**Calculated in-plane Young's modulus and mean nearest-neighbour distance of sheets that contain hafnium**

Below are the in-plane Young's modulus and mean nearest-neighbour distance for 9 sheets that contain hafnium. I obtained every value from PET-OMAD-S calculations run in UPET.

| crystal | in-plane Young's modulus (N/m) | mean nearest-neighbour distance (Å) |
|---|---|---|
| HfTe2 | 43.3 | 2.8659 |
| HfIN | 145.2 | 2.4302 |
| ZrHfSnSe6 | 50.3 | 2.6711 |
| HfO2 | 156.1 | 2.0888 |
| Hf3SeS5 | 69.1 | 2.5369 |
| HfNCl | 125.1 | 2.3049 |
| HfSe2 | 59.7 | 2.6730 |
| HfBrN | 129.9 | 2.3600 |
| HfWTe3S | 56.7 | 2.5919 |

On the whole, a lower in-plane Young's modulus is mostly found in the crystals whose mean nearest-neighbour distance is larger. The trend does not hold for HfIN and HfNCl. Although the mean nearest-neighbour distance of HfIN is larger (2.4302 Å compared with 2.3049 Å), its in-plane Young's modulus of 145.2 N/m is higher than the 125.1 N/m of HfNCl. I find the largest mean nearest-neighbour distance for HfTe2, at 2.8659 Å, and the smallest mean nearest-neighbour distance for HfO2, at 2.0888 Å.